For 13 films that contain germanium we computed the surface energy, work function and mean nearest-neighbour distance with r2SCAN in the unnamed code, and the results are collected in the table.

| crystal | crystal structure | film | surface energy (J/m²) | work function (eV) | mean nearest-neighbour distance (Å) |
|---|---|---|---|---|---|
| TiSiGe(001) | P2/c | 12.0 Å | 1.70 | 4.747 | 2.53 |
| LaIrGe3(100) | I4mm | 8.9 Å | 1.06 | 4.171 | 2.58 |
| W2MoSi4Ge2(100) | Fmm2 | 9.2 Å | 2.15 | 4.356 | 2.54 |
| Ru2SiGe(100) | P2_1 | 9.6 Å | 1.95 | 4.628 | 2.43 |
| VGe2(11-20) | P6_222 | 6.3 Å | 1.35 | 4.209 | 2.52 |
| Zr6GeBi2(10-10) | P-62m | 13.2 Å | 1.34 | 3.725 | 2.85 |
| ZrTiSi2Ge2(110) | F222 | 11.0 Å | 1.81 | 3.922 | 2.58 |
| Cu2GeTe3(010) | Imm2 | 18.8 Å | 0.33 | 4.689 | 2.54 |
| Th2SiGe(010) | Pmc2_1 | 17.6 Å | 1.52 | 3.340 | 2.89 |
| Cu3Ge(0001) | P6_3/mmc | 12.5 Å | 1.04 | 4.731 | 2.56 |
| NbGe2(11-20) | P6_222 | 8.2 Å | 1.68 | 4.245 | 2.63 |
| TiNiGe2(100) | Pmn2_1 | 3.9 Å | 1.10 | 4.590 | 2.44 |
| LaNi2Ge2(100) | I4/mmm | 6.2 Å | 1.41 | 3.800 | 2.47 |

The highest surface energy belongs to W2MoSi4Ge2(100) (2.15 J/m²), the lowest surface energy to Cu2GeTe3(010) (0.33 J/m²). The mean nearest-neighbour distance does not follow the surface energy in any clear way across these crystals. Averaged over the 5 crystals that contain silicon, the surface energy is 1.83 J/m². For the remaining crystals the average is 1.16 J/m².